# Summary of density, lattice parameter a and maximum zone-centre phonon frequency without LO shift across crystals of space group P4/mmm that contain selenium

Below are density, lattice parameter a and maximum zone-centre phonon frequency without LO shift of 11 crystals of space group P4/mmm that contain selenium. All values come from PBEsol calculations run in the unnamed plane-wave code.

| crystal | density (g/cm³) | a (Å) | max. phonon at Γ, no LO shift (cm⁻¹) |
|---|---|---|---|
| TlPd5Se | 11.797 | 4.023 | 211.09 |
| CdPd5Se | 10.767 | 3.997 | 219.91 |
| HgPbSeS | 8.845 | 4.147 | 169.18 |
| CdPbSeS | 7.394 | 4.124 | 172.55 |
| ZnPbSeS | 7.023 | 4.061 | 226.72 |
| CdSnSe2 | 6.685 | 4.088 | 127.62 |
| MgPbSeS | 5.982 | 4.097 | 191.52 |
| KNaTa2Se6 | 5.841 | 5.036 | 258.55 |
| K3Ta2NbSe9 | 5.518 | 5.048 | 243.46 |
| Mg5ZnSe6 | 4.590 | 3.834 | 272.30 |
| Sr6SeCN2 | 4.345 | 4.959 | 450.95 |

Crystals with a higher density mostly have a lower maximum zone-centre phonon frequency without LO shift. TlPd5Se and CdSnSe2 run against this: TlPd5Se has the higher density (11.797 g/cm³ against 6.685 g/cm³), yet its maximum zone-centre phonon frequency without LO shift is higher, 211.09 cm⁻¹ against 127.62 cm⁻¹. CdPd5Se against CdPbSeS breaks the tendency too. The density of CdPd5Se is higher (10.767 g/cm³ vs. 7.394 g/cm³), but its maximum zone-centre phonon frequency without LO shift, 219.91 cm⁻¹, is higher than the 172.55 cm⁻¹ of CdPbSeS.